**Computed surface energy and mean nearest-neighbour distance for films that contain molybdenum**

I calculated the surface energy and mean nearest-neighbour distance of 13 films that contain molybdenum with SevenNet-l3i5, running SevenNet, and set out the values in the table below.

```
crystal,crystal structure,film,surface energy (J/m²),mean nearest-neighbour distance (Å)
WMo2(010),C2/m,6.6 Å,2.617,2.672
ZrTiMo2C4(010),C2/m,6.2 Å,2.381,2.052
Ta2Co9Mo(0001),R-3m,6.1 Å,2.287,2.531
Ta3Co2Mo(110),Fmm2,8.5 Å,2.194,2.487
CoNiMo2(110),Pmmm,6.5 Å,2.029,2.551
TiMoN2(11-20),P-6m2,5.7 Å,2.010,2.039
HfMoCN(11-20),P3m1,8.9 Å,1.968,2.103
CrAlMo(110),I4mm,4.4 Å,1.938,2.470
WMo3Si8(010),Immm,11.7 Å,1.694,2.628
TiCoAuMo(110),P4mm,4.5 Å,1.647,2.500
TiMoSi2(100),Pmn2_1,7.9 Å,1.581,2.466
VWMoSi6(100),Fmm2,4.5 Å,1.345,2.587
MoSiGe(110),I4mm,4.6 Å,1.175,2.599
```

Of the crystals in the table, WMo2(010) has the highest surface energy, 2.617 J/m², and MoSiGe(110) the lowest, 1.175 J/m². The surface energy gives little indication of the mean nearest-neighbour distance here. The two do not appear to be related in any clear way.